### Band gaps across crystals of space group I-4

We calculate the band gaps of 8 crystals of space group I-4 with DD-r2SCANH, running the unnamed code, and collect the results in this table. A prior relaxation with r2SCAN provides the crystal structures for these calculations. The mean atomic mass does not come from the calculations. It follows directly from the formula.

```
crystal,band gap (eV),mean atomic mass (u)
GaAg2BS4,3.12,53.1
BeCd4Se5,2.33,85.4
BaSrAgSbO6,2.10,55.1
Cu2ZnSnS4,1.18,54.9
ZnCu2GeS4,1.87,49.2
GaAg2BSe4,2.10,76.5
Mg4BeSe5,4.64,50.1
Zn4BeSe5,3.33,66.5
```

We see no clear link between the mean atomic mass and the band gap across this table. With mean atomic masses of 49.2 u and 50.1 u, ZnCu2GeS4 and Mg4BeSe5 are almost alike in this respect. Their band gaps, 1.87 eV and 4.64 eV, are not. The table's largest band gap belongs to Mg4BeSe5 (4.64 eV), its smallest to Cu2ZnSnS4 (1.18 eV).